The following 6 crystals of space group R3 were calculated with PBE. The program was Quantum ESPRESSO. The table shows their elastic constant C44, transverse speed of sound and minimum optical phonon frequency.

| crystal | C44 (GPa) | transverse speed of sound (km/s) | min. optical phonon at Γ (cm⁻¹) |
|---|---|---|---|
| ScAl5N6 | 103 | 5.432 | 183 |
| Li2TaSbO6 | 117 | 3.970 | 157 |
| Mg2ZrTiS6 | 29 | 3.199 | 90 |
| Al5GaN6 | 106 | 5.644 | 198 |
| Al3GaS6 | 38 | 3.785 | 108 |
| ScAl2BiO6 | 80 | 3.761 | 127 |

On the whole, the transverse speed of sound is higher where the minimum optical phonon frequency is higher. This is a tendency, not a law. ScAl2BiO6 is an exception. Its minimum optical phonon frequency is higher than that of Al3GaS6 (127 cm⁻¹ against 108 cm⁻¹). Yet its transverse speed of sound, 3.761 km/s, is lower than that of Al3GaS6, 3.785 km/s. Whether all of these crystals can be made is not shown by such calculations. Some of them are purely theoretical.